# Calculated distance to the site's neighbours and gap between filled and empty levels of point defects in crystals that contain germanium

The table lists distance to the site's neighbours and gap between filled and empty levels for 15 point defects in crystals that contain germanium, calculated with HSE06 in the unnamed code.

```
crystal     crystal structure                      defect  mean distance to neighbours (Å)  gap between filled and empty levels (eV)
CaTiGeO5                 C2/c  Cl-doped, cell of 32 atoms                            2.176                                     1.696
InGeTe3                     –              16.7% P, sheet                            2.275                                     0.000
BaGeB2O6                  R-3   N-doped, cell of 40 atoms                            1.429                                     3.380
CdAg2GeTe4              I-42m  Ga-doped, cell of 32 atoms                            2.633                                     0.000
Ga4GeO8                  C2/m  Pb-doped, cell of 26 atoms                            2.248                                     0.000
GeN2                     Pa-3                     3.12% F                            2.041                                     3.502
BeCdGe2P4                 I-4  Hg-doped, cell of 40 atoms                            2.496                                     1.691
MgGeO3                    R-3   S-doped, cell of 40 atoms                            2.253                                     4.743
Ge3N4                  P6_3/m                    8.33% Ni                            1.859                                     0.571
GeO2                   rutile                      25% Pb                            2.090                                     2.489
BeCdGe2As4                I-4  Ga-doped, cell of 40 atoms                            2.474                                     0.000
Sr2GeO4                  Ama2  La-doped, cell of 28 atoms                            2.271                                     1.257
ZnCu2GeSe4              I-42m  Sb-doped, cell of 32 atoms                            2.568                                     0.000
ZnAg2GeTe4                I-4  Ga-doped, cell of 32 atoms                            2.629                                     0.000
Na2Ge3P3                 C2/m  Te-doped, cell of 48 atoms                            2.702                                     0.000
```

Where the distance to the site's neighbours is larger, the gap between filled and empty levels is mostly smaller. Against the trend, Hg-doped BeCdGe2P4, although its distance to the site's neighbours (2.496 Å) is larger than that of Pb-doped Ga4GeO8 (2.248 Å), has a gap between filled and empty levels of 1.691 eV, which is larger than the 0.000 eV of Pb-doped Ga4GeO8. For Pb-doped Ga4GeO8 and S-doped MgGeO3, the distance to the site's neighbours is 2.248 Å and 2.253 Å respectively, nearly the same, whereas the gap between filled and empty levels is 0.000 eV and 4.743 eV.